Bulk modulus, shear modulus and mean nearest-neighbour distance of crystals of space group I4/mmm

For 19 crystals of space group I4/mmm, the table gives the bulk modulus, shear modulus and mean nearest-neighbour distance as calculated with EAM in LAMMPS.

```
crystal     bulk modulus (GPa)  shear modulus (GPa)  mean nearest-neighbour distance (Å)
WMo2                    299.80                  133                                2.734
TaW2Mo2                 268.73                  121                                2.751
TaWMo10                 264.72                  121                                2.732
AgW4                    258.48                  113                                2.756
Ta2Mo3                  228.47                   95                                2.764
Al2Cu                   178.10                   72                                2.570
Fe3Co2                  183.79                   71                                2.454
Ta8Au                   177.04                   61                                2.836
CoNiPt2                 223.49                   61                                2.603
FeCoNi4Pt6              216.86                   57                                2.593
CoCu2                   128.55                   56                                2.531
CoCu3                   128.25                   56                                2.544
MgPd2Pt5                235.42                   54                                2.745
Ni2Pd                   150.83                   54                                2.525
Fe4Ni3Pt                159.28                   50                                2.517
Ni5Au3                  134.17                   38                                2.634
CuAg3                   117.72                   36                                2.829
Al3Ag                    96.30                   27                                2.868
Au                      156.12                   22                                2.814
```

Al3Ag has the largest mean nearest-neighbour distance in the table (2.868 Å), and Fe3Co2 has the smallest mean nearest-neighbour distance (2.454 Å). The shear modulus and the mean nearest-neighbour distance show no clear relation in this table.